For 13 crystals of space group Cm, we calculated the minimum direct gaps with HSE06, using VASP. The results are given below. All structures used here were relaxed beforehand with r2SCAN. The column of mean atomic mass is determined by the formula, not by the calculations. Whether each of these crystals can be synthesised is not established by such calculations. Some of them exist only on paper.

```
crystal        mean atomic mass (u)  minimum direct gap (eV)
Sc2Cd3SnO8                    48.13                     2.62
Al2InSbP2                     58.75                     1.73
BaSrAs2O6                     47.08                     2.94
GaCuHg2Se3S                  100.43                     0.57
SiGe11                        68.92                     0.86
YSc2InN4                      43.71                     2.43
Al3GaIn2As3P3                 58.17                     2.17
GaAgHg2Se3S                  105.97                     0.75
B6AsP5                        24.55                     2.07
GaAuHg2Se3S                  117.11                     0.48
BaSrTi2O6                     41.67                     3.72
HfAl4Si2GeO14                 29.05                     5.89
SiGe2Sn                       73.01                     0.22
```

Of the crystals in the table, HfAl4Si2GeO14 has the largest minimum direct gap (5.89 eV) and SiGe2Sn the smallest minimum direct gap (0.22 eV). Crystals with a larger minimum direct gap tend to have a lower mean atomic mass. The trend does not hold for BaSrAs2O6 and B6AsP5. Although the minimum direct gap of BaSrAs2O6 is larger (2.94 eV compared with 2.07 eV), its mean atomic mass is higher, at 47.08 u against 24.55 u. Along the series GaCuHg2Se3S 0.57 eV, GaAgHg2Se3S 0.75 eV, GaAuHg2Se3S 0.48 eV, the minimum direct gap changes direction as the element moves down its group. For the 4 crystals that contain oxygen, the mean minimum direct gap is 3.79 eV. The remaining crystals average 1.25 eV.